# Calculated density of states near the Fermi level and net spin moment per atom of films with (001) faces

We calculated the density of states near the Fermi level and net spin moment per atom of 12 films with (001) faces. The method was WC, and the program was FLEUR MaX-R8.1. The results are in the table. The crystal structures had been relaxed with PBEsol before these calculations.

```
crystal        crystal structure                     film  DOS within 0.2 eV of the Fermi level (states/eV per atom)  net moment per atom (μB)
Fe(001)                      bcc                    9.8 Å                                                      1.203                       2.4
AlIn2Fe4(001)                  –  10 Å, In at the surface                                                      0.730                       1.2
Co(001)                      fcc                   20.8 Å                                                      1.142                       1.6
AlFe4Si2(001)                  –  10 Å, Si at the surface                                                      0.581                       1.2
MgFeNiO3(001)                  –  13 Å, Ni at the surface                                                      0.519                       0.9
Fe4Co(001)                I4/mmm                    7.0 Å                                                      1.188                       2.5
NiCu4Ru2(001)                  –   8 Å, Ru at the surface                                                      1.339                       0.2
Co3Ni2(001)                 C2/m                   11.6 Å                                                      1.182                       1.3
GdP(001)               rock salt                   11.3 Å                                                      0.092                       3.5
GdY2P3(001)                    –    8 Å, Y at the surface                                                      0.086                       1.2
CrB(001)                    Cmcm                    8.7 Å                                                      0.748                       0.2
MnFe2(001)                  Fmmm                   11.9 Å                                                      1.248                       1.7
```

In these crystals, the net spin moment per atom did not follow the density of states near the Fermi level in any clear way. Among the crystals that contain nickel, 3 in all, the net spin moment per atom averaged 0.8 μB. The remaining crystals averaged 1.7 μB.